Table of Debye temperature and Poisson's ratio for crystals that contain copper

For 9 crystals that contain copper, Debye temperature and Poisson's ratio were calculated with SevenNet-0 using SevenNet 0.13.0. The results are listed below.

```
crystal     structure  elastic Debye temperature (K)  Poisson's ratio
Al4CdCuO8       F-43m                         517.36            0.365
MgBe8CdCu2      P-4m2                         468.55            0.343
Al5NiCu4         C2/m                         330.04            0.374
Cu2AgPt          P2/m                         256.83            0.368
CuAgSi4As6         Cm                         214.56            0.389
Ga2CuAgSe4        I-4                         202.79            0.357
InCu2BTe4         I-4                         165.41            0.385
CuPTe2          P-4m2                         117.60            0.428
CuAuSn8          C222                         112.04            0.426
```

At the top of the Poisson's ratio range is CuPTe2 with 0.428. At the bottom is MgBe8CdCu2 with 0.343. Crystals with a higher Poisson's ratio mostly have a lower Debye temperature.

The tendency does not hold for Al5NiCu4 and Ga2CuAgSe4. With Poisson's ratio values of 0.374 and 0.357, the Debye temperature of Al5NiCu4 is higher: 330.04 K against 202.79 K. A similar Poisson's ratio does not mean a similar Debye temperature: Al4CdCuO8 and Cu2AgPt have 0.365 and 0.368, but 517.36 K and 256.83 K.